Calculated values of density, Young's modulus and longitudinal speed of sound for crystals of space group Imm2

This table gives the density, Young's modulus and longitudinal speed of sound of 7 crystals of space group Imm2. All values were calculated with PBEsol using VASP.

```
crystal      density (g/cm³)  Young's modulus (GPa)  longitudinal speed of sound (km/s)
GaB2N3                 4.984                  547.0                               11.02
HfSiGeSnO8             6.971                  266.6                                7.12
Si3GeSn2               4.401                  104.2                                5.30
Al5Sb4P                3.973                   79.4                                5.02
Na3P2NO6               2.262                   26.0                                4.02
BaSrCa2Sb2O            4.626                   61.7                                3.98
Cd2Hg3Te4Se            7.064                   37.6                                2.95
```

- The Young's modulus ranges from 26.0 GPa for Na3P2NO6 to 547.0 GPa for GaB2N3.
- The longitudinal speed of sound and the Young's modulus mostly rise together in this table: a higher longitudinal speed of sound usually goes with a higher Young's modulus.
- For Na3P2NO6 and BaSrCa2Sb2O, the trend is reversed: Na3P2NO6 has the higher longitudinal speed of sound of the two (4.02 km/s and 3.98 km/s), but the Young's modulus of Na3P2NO6 (26.0 GPa) is lower than that of BaSrCa2Sb2O (61.7 GPa).